Listed below are 6 crystals of space group Pbca with their density, formation energy and band gap. The values were calculated in VASP 6.6.1 at the PBE level.

```
crystal  density (g/cm³)  formation energy (eV/atom)  band gap (eV)
AuSn2               9.43                       -0.14           0.00
CdSb                6.43                       -0.04           0.00
ZnAs                5.78                       -0.13           0.33
In2O3               7.06                       -1.55           0.86
WO3                 6.72                       -2.17           1.29
TiO2                4.02                       -3.06           2.34
```

The calculated formation energy was highest for CdSb (-0.04 eV/atom) and lowest for TiO2 (-3.06 eV/atom). In most cases, a higher formation energy went with a smaller band gap.

The tendency did not hold for ZnAs and AuSn2. ZnAs had a formation energy of -0.13 eV/atom and a band gap of 0.33 eV, while AuSn2 had -0.14 eV/atom and 0.00 eV, so the higher formation energy came with the larger band gap. Averaged over the 3 crystals that contain oxygen, the formation energy was -2.26 eV/atom. For the rest it was -0.10 eV/atom.